Calculated band gap, density and mean nearest-neighbour distance of crystals of space group Pc

The band gap, density and mean nearest-neighbour distance given here for 14 crystals of space group Pc are results of r2SCAN calculations run in the unnamed code. The mean atomic mass follows from the chemical formula alone.

| crystal | mean atomic mass (u) | band gap (eV) | density (g/cm³) | mean nearest-neighbour distance (Å) |
|---|---|---|---|---|
| TaNbN2 | 75.5 | 0.6 | 11.58 | 2.21 |
| LuTaO4 | 70.0 | 4.2 | 9.60 | 1.95 |
| ZrWO4 | 56.5 | 0.0 | 8.49 | 2.04 |
| La2ZnPd2Sn | 112.5 | 0.0 | 7.82 | 2.71 |
| TaAlO4 | 45.3 | 3.8 | 7.73 | 1.87 |
| La2ZnAg2Sn | 112.9 | 0.0 | 7.47 | 2.83 |
| ZrSnO4 | 45.7 | 3.8 | 6.41 | 2.03 |
| Ga2CuAgTe3Se | 96.6 | 0.0 | 5.79 | 2.52 |
| ZrHfS4 | 66.3 | 1.3 | 5.51 | 2.53 |
| ZrTiO4 | 33.8 | 3.3 | 5.13 | 1.91 |
| Mg2GeSnN4 | 37.0 | 2.3 | 4.79 | 1.96 |
| Si3Ge3Sn2 | 67.4 | 0.0 | 4.56 | 2.46 |
| Mg2SiSnN4 | 31.4 | 2.7 | 4.28 | 1.90 |
| SnSiO4 | 35.1 | 3.5 | 3.54 | 1.73 |

In general, the mean nearest-neighbour distance is larger where the mean atomic mass is higher. TaNbN2 has a higher mean atomic mass than ZrHfS4, 75.5 u against 66.3 u. Its mean nearest-neighbour distance is nevertheless smaller, 2.21 Å against 2.53 Å. The mean nearest-neighbour distance ranges from 1.73 Å for SnSiO4 to 2.83 Å for La2ZnAg2Sn.